The values in the following table, the maximum atomic spin moments of 10 crystals that contain nitrogen, were obtained from LDA calculations in SIESTA 5.4.2. All structures had been relaxed with PBE before the properties were calculated with a different method. Only the mean atomic mass is not a calculated result. It is obtained from the formula.

| crystal | structure | mean atomic mass (u) | max. spin moment of an atom (μB) |
|---|---|---|---|
| Mn3AgN | Pm-3m | 57.34 | 3.2 |
| TiWCN | P3m1 | 64.43 | 0.0 |
| TiTaN2 | P-6m2 | 64.21 | 0.0 |
| CoCu3N | R3m | 52.72 | 0.0 |
| NbCrMo4N6 | P3m1 | 51.06 | 0.0 |
| Cs2LiMnC6N6 | Fm-3m | 30.24 | 1.8 |
| Mn9AgIr2N3 | P-3m1 | 68.58 | 2.8 |
| ZrCrMo4N6 | P3m1 | 50.92 | 1.2 |
| TaCrMo4N6 | P3m1 | 58.40 | 0.0 |
| Mn3IrN | Pm-3m | 74.21 | 2.0 |

In this table, the mean atomic mass and the maximum atomic spin moment show no clear relation to each other. Among the crystals, 4 contain manganese. Their maximum atomic spin moment averages 2.5 μB, while that of the others averages 0.2 μB. For Mn3AgN and TaCrMo4N6, the mean atomic masses nearly agree at 57.34 u and 58.40 u, while the maximum atomic spin moments, 3.2 μB and 0.0 μB, are clearly apart.